Table of electron affinity and band gap, films with (11-20) faces that contain oxygen

Below are the electron affinity and band gap of 8 films with (11-20) faces that contain oxygen, each obtained from an HSE06@PBE calculation in GPAW. Geometries come from an earlier relaxation with PBEsol.

| crystal | crystal structure | film | electron affinity (eV) | band gap (eV) |
|---|---|---|---|---|
| Li2TaNbO6(11-20) | R-3 | 5.2 Å | 2.8 | 5.3 |
| LiTaO3(11-20) | R3c | 10.3 Å | 2.7 | 5.3 |
| MgBeO2(11-20) | P3m1 | 13.5 Å | 1.5 | 5.0 |
| Li2TaSbO6(11-20) | R-3 | 10.3 Å | 4.4 | 4.1 |
| AlGaO3(11-20) | R3c | 7.3 Å | 4.4 | 4.0 |
| AlAgO2(11-20) | P6_3/mmc | 4.3 Å | 3.4 | 2.9 |
| MgZnO2(11-20) | R-3m | 7.5 Å | 3.4 | 2.6 |
| Li2NbBiO6(11-20) | R-3 | 10.4 Å | 6.0 | 2.4 |

Where the band gap is larger, the electron affinity is usually smaller. Li2TaSbO6(11-20) has a larger band gap than AlAgO2(11-20) (4.1 eV against 2.9 eV). Its electron affinity is nevertheless larger: 4.4 eV against 3.4 eV. Likewise, AlGaO3(11-20) has a larger band gap than MgZnO2(11-20) (4.0 eV, 2.6 eV), and still its electron affinity of 4.4 eV is larger than the 3.4 eV found for MgZnO2(11-20). Of all entries, Li2NbBiO6(11-20) shows the largest electron affinity (6.0 eV) and MgBeO2(11-20) the smallest electron affinity (1.5 eV).